# Crystals with the wurtzite structure: lattice parameter c, elastic constant C12 and elastic constant C11

Below are the lattice parameter c, elastic constant C12 and elastic constant C11 of 7 crystals with the wurtzite structure. The calculations used rev-vdW-DF2 as implemented in CP2K 2026.2.

| crystal | c (Å) | C12 (GPa) | C11 (GPa) |
|---|---|---|---|
| GeSn | 7.237 | 28.13 | 84.1 |
| AlAs | 6.649 | 45.51 | 125.0 |
| WN | 6.431 | 247.31 | 367.4 |
| AlP | 6.383 | 56.35 | 152.2 |
| WC | 5.989 | 188.38 | 345.8 |
| InN | 5.807 | 96.89 | 197.4 |
| BP | 5.309 | 56.65 | 403.3 |

Of all entries, WN has the highest elastic constant C12 (247.31 GPa) and GeSn the lowest elastic constant C12 (28.13 GPa). There is a tendency for the elastic constant C11 to be higher when the elastic constant C12 is higher. The tendency does not hold for WC and BP. Although WC has a higher elastic constant C12 (188.38 GPa against 56.65 GPa), its elastic constant C11 of 345.8 GPa is lower than the 403.3 GPa of BP. Similar elastic constants C12 do not guarantee similar elastic constants C11: AlP has 56.35 GPa and 152.2 GPa, BP has 56.65 GPa and 403.3 GPa.